**A table of density of states near the Fermi level and net spin moment per atom for films with (11-20) faces**

The values in the following table, the density of states near the Fermi level and net spin moment per atom of 6 films with (11-20) faces, were obtained from r2SCAN calculations in the unnamed code. The calculations use crystal structures that had already been relaxed with another method, PBE.

\begin{tabular}{lrrrr}
\hline
crystal & crystal structure & film & DOS within 0.2 eV of the Fermi level (states/eV per atom) & net moment per atom (μB) \\
\hline
CoPt(11-20) & – & 8 Å, Co at the surface & 0.95 & 1.2 \\
Co2Pt3Ir(11-20) & – & 8 Å, Ir at the surface & 0.93 & 1.0 \\
CoAg(11-20) & R-3m & 9.5 Å & 0.60 & 1.0 \\
Co3Ge2(11-20) & P-6m2 & 7.9 Å & 0.72 & 0.8 \\
Ta3Mo2N5(11-20) & – & 7 Å, Mo at the surface & 0.34 & 0.2 \\
Al3Ni2Pt2Ru3(11-20) & – & 8 Å, Ru at the surface & 0.56 & 0.1 \\
\hline
\end{tabular}

On the whole, the density of states near the Fermi level is higher where the net spin moment per atom is larger, although the rule is not strict. CoAg(11-20) and Co3Ge2(11-20) provide a counterexample. The net spin moment per atom of CoAg(11-20) is larger (1.0 μB against 0.8 μB), but the density of states near the Fermi level of CoAg(11-20) is lower (0.60 states/eV per atom against 0.72 states/eV per atom).